Below are the formation energy and volume per atom of 10 crystals of four elements. We calculated them with PBE+D3(BJ), using VASP 6.6.1. The mean atomic mass is not a calculated result. It follows directly from the formula.

| crystal | structure | formation energy (eV/atom) | mean atomic mass (u) | volume per atom (Å³) |
|---|---|---|---|---|
| GaPTe2S2 | C2 | -0.1636 | 70 | 28.2 |
| YTaBr5Cl3 | P1 | -1.5896 | 78 | 31.2 |
| SbAsPN | P3m1 | 0.6260 | 60 | 20.2 |
| HfW3Te2Se6 | Pmm2 | -0.5176 | 122 | 21.8 |
| GaPSe2S2 | P2/m | -0.2048 | 54 | 19.2 |
| KInSeO | Pmm2 | -1.0882 | 62 | 25.9 |
| GaHgSeS | P3m1 | -0.1887 | 95 | 26.5 |
| Bi4AsTe4Cl | C2/m | -0.2544 | 146 | 31.5 |
| Al2CuSiO6 | P-3m1 | -2.1621 | 24 | 10.2 |
| GaInSbN | R3m | 0.1207 | 80 | 21.7 |

The formation energy ranges from -2.1621 eV/atom for Al2CuSiO6 to 0.6260 eV/atom for SbAsPN. There is no clear link between formation energy and mean atomic mass in this table. The mean formation energy is 0.0859 eV/atom for the 3 crystals that contain phosphorus, and -0.8114 eV/atom for the rest.